## Calculated maximum atomic spin moment, density of states near the Fermi level and change in volume per atom for point defects in crystals that contain iron

Below are maximum atomic spin moment, density of states near the Fermi level and change in volume per atom of 6 point defects in crystals that contain iron. All values come from PBEsol calculations in the unnamed plane-wave code.

```
crystal   crystal structure                      defect  max. spin moment of an atom (μB)  DOS within 0.4 eV of the Fermi level (states/eV per atom)  change in volume (%)
Fe8CoNi7               P2/m                    14.3% Cu                               2.5                                                        0.9                   0.6
FeNiP                 P-62m                    16.7% As                               1.3                                                        0.7                   2.3
FePdPb4                I422                    12.5% Cu                               2.7                                                        0.7                   0.4
Fe3Ge2                P-6m2                    5.56% Al                               2.0                                                        0.8                   0.8
GaFeCo2             Heusler  Ge-doped, cell of 32 atoms                               2.8                                                        0.5                   0.1
FeNi                   R-3m  Zn-doped, cell of 32 atoms                               2.4                                                        1.1                   0.7
```

The ranking by change in volume per atom is the exact reverse of the ranking by maximum atomic spin moment. The change in volume per atom is largest for FeNiP with 16.7% As, at 2.3 %, and smallest for Ge-doped GaFeCo2, at 0.1 %. Separating the 3 crystals that contain nickel gives a mean change in volume per atom of 1.2 % for them and 0.4 % for the rest.